Below are the density and lattice parameter a of 11 crystals of space group P-4m2 that contain phosphorus. They were calculated, not measured. The method was PET-MAD-S 1.6+D3(BJ), and the program was UPET. Mean atomic masses come from the formulas alone. No calculation was needed for them.

| crystal | density (g/cm³) | a (Å) | mean atomic mass (u) |
|---|---|---|---|
| Al2AsP | 3.10 | 3.92 | 40.0 |
| B2PN | 3.24 | 2.88 | 16.7 |
| GaAlP2 | 3.28 | 3.84 | 39.7 |
| GaInP2 | 4.54 | 3.98 | 61.6 |
| GaIn5P6 | 4.71 | 4.09 | 69.1 |
| Ga2AsP | 4.82 | 3.91 | 61.3 |
| Ga2SbP | 5.07 | 4.06 | 73.0 |
| In2AsP | 5.23 | 4.22 | 83.9 |
| GaIn2As2P | 5.28 | 4.13 | 80.0 |
| In2SbP | 5.37 | 4.35 | 95.6 |
| In3AuP2Te2 | 6.18 | 4.29 | 107.3 |

In2SbP has the largest lattice parameter a of the table, 4.35 Å. B2PN has the smallest, 2.88 Å. The table shows a tendency. A higher mean atomic mass usually comes with a larger lattice parameter a. Ga2AsP and Al2AsP go against this tendency. Ga2AsP has the higher mean atomic mass, 61.3 u against 40.0 u. Yet its lattice parameter a is smaller, 3.91 Å against 3.92 Å.